The 16 crystals of space group F-43m that contain cadmium in the table below are compared by their bulk modulus and mean nearest-neighbour distance. Every entry is a calculated value, obtained with MACE-MPA-0 as implemented in MACE.

```
crystal	bulk modulus (GPa)	mean nearest-neighbour distance (Å)
ZnAl4CdO8	174.76	1.953
Al4CdCuO8	167.86	1.957
Ga4CdSnO8	126.08	2.075
Ga4CdCuO8	146.47	2.032
MgIn4CdO8	125.06	2.156
ZnGa4CdO8	157.97	2.027
MgCr4CdSe8	64.57	2.566
ZnIn4CdS8	67.20	2.522
NaGaCd2	29.44	3.086
MgAl4CdO8	175.14	1.956
LiCdPtSn	82.73	2.854
MgAl4CdS8	83.19	2.443
MgGa4CdO8	154.74	2.027
ZnIn4CdO8	130.44	2.155
MgSc4CdO8	134.50	2.102
Sc4ZnCdO8	143.93	2.097
```

- As a rule, though not without exceptions, the bulk modulus falls as the mean nearest-neighbour distance rises.
- One departure from the rule concerns MgSc4CdO8 and Ga4CdSnO8. Although MgSc4CdO8 has the larger mean nearest-neighbour distance (2.102 Å, compared with 2.075 Å), its bulk modulus of 134.50 GPa is higher than the 126.08 GPa of Ga4CdSnO8.
- A mean bulk modulus of 148.81 GPa is found for the 11 entries that contain oxygen, compared with 65.43 GPa for the rest.
- The spread in bulk modulus is bounded by NaGaCd2, at 29.44 GPa, and MgAl4CdO8, at 175.14 GPa.
- The bulk modulus decreases without interruption in the series ZnAl4CdO8 174.76 GPa, ZnGa4CdO8 157.97 GPa, ZnIn4CdO8 130.44 GPa, in which one element descends through its group.